## The volume per atom, formation energy and density of crystals of space group P-6m2 that contain phosphorus from calculation

This table holds calculated volume per atom, formation energy and density for 13 crystals of space group P-6m2 that contain phosphorus. The calculations used MACE-MPA-0 and were run in MACE. The mean atomic mass is fixed by the formula of each crystal, so it is not an output of the calculations.

| crystal | mean atomic mass (u) | volume per atom (Å³) | formation energy (eV/atom) | density (g/cm³) |
|---|---|---|---|---|
| Nb2P3 | 56 | 16.4 | -0.77 | 5.6 |
| MgCo6P4 | 46 | 11.3 | -0.63 | 6.7 |
| Al4AsPO3 | 29 | 14.5 | -1.15 | 3.3 |
| Hf4BiAsP2 | 132 | 20.1 | -1.00 | 11.0 |
| Be3InAs2P | 46 | 17.1 | -0.05 | 4.5 |
| Sc2AlP3 | 35 | 18.2 | -0.98 | 3.2 |
| Sc2GaP3 | 42 | 18.5 | -0.85 | 3.8 |
| Zn3BiAs2P | 84 | 27.8 | 0.09 | 5.0 |
| ScTaSbP | 95 | 19.7 | -0.81 | 8.0 |
| BaLiP | 58 | 25.9 | -0.89 | 3.7 |
| Sc2InP3 | 50 | 19.9 | -0.85 | 4.1 |
| Sc2TlP3 | 65 | 21.0 | -0.72 | 5.1 |
| Y4P2O3 | 52 | 18.5 | -2.44 | 4.6 |

The volume per atom is largest for Zn3BiAs2P (27.8 Å³) and smallest for MgCo6P4 (11.3 Å³). Where the volume per atom is larger, the mean atomic mass is mostly higher too. The tendency does not hold for Sc2GaP3 and Nb2P3. With 18.5 Å³ against 16.4 Å³, Sc2GaP3 has the larger volume per atom, but its mean atomic mass, 42 u, is lower than that of Nb2P3, 56 u. Although Hf4BiAsP2 and Sc2InP3 match closely in volume per atom (20.1 Å³ against 19.9 Å³), their mean atomic mass is clearly different (132 u against 50 u). Along Sc2AlP3 18.2 Å³, Sc2GaP3 18.5 Å³, Sc2InP3 19.9 Å³, Sc2TlP3 21.0 Å³, where one element moves down its group, the volume per atom rises step by step.